The table gives surface energy and mean nearest-neighbour distance for 7 films with (11-20) faces, calculated with SevenNet-l3i5 in SevenNet 0.13.0.

| crystal | crystal structure | film | surface energy (J/m²) | mean nearest-neighbour distance (Å) |
|---|---|---|---|---|
| Fe3Co2Ni(11-20) | P-3m1 | 6.0 Å | 2.9 | 2.39 |
| TaNbCN(11-20) | R3m | 7.8 Å | 2.2 | 2.12 |
| AlGa2N3(11-20) | P3m1 | 9.5 Å | 1.9 | 1.89 |
| Al5Ni2Cu2Pt(11-20) | P3m1 | 7.9 Å | 1.3 | 2.44 |
| Ga2InAs3(11-20) | P3m1 | 6.3 Å | 0.5 | 2.50 |
| In5As4P(11-20) | R3m | 6.5 Å | 0.5 | 2.65 |
| Hg3TeSeS(11-20) | P3m1 | 4.5 Å | 0.0 | 2.59 |

Broadly, as the mean nearest-neighbour distance rises here, the surface energy falls. Fe3Co2Ni(11-20) goes against this. Its mean nearest-neighbour distance is larger than that of AlGa2N3(11-20) (2.39 Å against 1.89 Å), yet its surface energy is higher (2.9 J/m² against 1.9 J/m²). The mean nearest-neighbour distance ranges from 1.89 Å for AlGa2N3(11-20) to 2.65 Å for In5As4P(11-20).